The table lists minimum direct gap and energy above the bulk for 10 sheets that contain sulfur, calculated at the PBE+D3(BJ) level with VASP.

```
crystal,form,minimum direct gap (eV),energy above the bulk (J/m²)
GaIn3Se3S,3 layers,0.90,0.312
Sb4SeS5,2 layers,0.38,0.372
SbAsTe2S,2 layers,0.70,0.456
ZrHf2Ti2S10,2 layers,0.91,0.461
W4S3O5,2 layers,1.26,0.472
Mo3TeSe4S,single layer,1.53,0.544
TaReS4,2 layers,1.44,0.571
WMoTe3S,single layer,1.16,0.575
Pt4SeS7,2 layers,1.08,0.625
ZrPbS2F2,single layer,2.06,0.736
```

The energy above the bulk of ZrPbS2F2, 0.736 J/m², is the highest energy above the bulk listed, while that of GaIn3Se3S, 0.312 J/m², is the lowest energy above the bulk. Where the minimum direct gap is larger, the energy above the bulk is mostly higher too. The tendency does not hold for Mo3TeSe4S and Pt4SeS7. With a larger minimum direct gap (1.53 eV against 1.08 eV), Mo3TeSe4S still has a lower energy above the bulk (0.544 J/m² against 0.625 J/m²).